Computed outward shift of the neighbours, defect formation energy, maximum shift of a host atom and gap between filled and empty levels of point defects in crystals that contain zinc

This data set holds 8 point defects in crystals that contain zinc with their outward shift of the neighbours, defect formation energy, maximum shift of a host atom and gap between filled and empty levels, all calculated with PBE using the unnamed code.

| crystal | crystal structure | defect | mean outward shift of neighbours (Å) | defect formation energy (eV) | max. shift of a host atom (Å) | gap between filled and empty levels (eV) |
|---|---|---|---|---|---|---|
| Zn4Cd2Te3S3 | Cm | Cd vacancy (next to 2 S and 2 Te), cell of 35 atoms | -0.37 | 1.79 | 1.00 | 0.60 |
| ZnAl6SiN8 | Pm | N vacancy (site 5 of 6), cell of 31 atoms | 0.00 | 5.69 | 0.11 | 0.37 |
| MgZnO2 | P-4m2 | Mg-on-Zn antisite, cell of 64 atoms | -0.02 | -2.32 | 0.02 | 1.98 |
| ZnCr2O4 | I4_1/amd | Zn vacancy, cell of 27 atoms | 0.10 | 2.63 | 0.10 | 0.00 |
| Zn3P2 | P4_2/nmc | P vacancy (site 3 of 3), cell of 39 atoms | -0.22 | 2.26 | 0.36 | 0.00 |
| ZnCdO2 | Pmm2 | Cd vacancy, +1% biaxial strain in the (100) plane, cell of 31 atoms | 0.15 | 4.39 | 0.20 | 0.00 |
| ZnCdTe2 | R3m | Te vacancy (next to 1 Cd and 3 Zn), cell of 27 atoms | 0.01 | 2.45 | 1.55 | 1.16 |
| ZnAlInSe4 | I-4 | In-on-Al antisite, cell of 35 atoms | 0.19 | 0.86 | 0.19 | 1.37 |

A larger gap between filled and empty levels tended to go with a lower defect formation energy in this table. Not every pair followed it. The N vacancy in ZnAl6SiN8 had a larger gap between filled and empty levels than the Zn vacancy in ZnCr2O4 (0.37 eV against 0.00 eV), but a defect formation energy of 5.69 eV, which was higher than the 2.63 eV of the Zn vacancy in ZnCr2O4. Each defect was neutral, and its energy was referenced to the pure elements with which atoms were exchanged.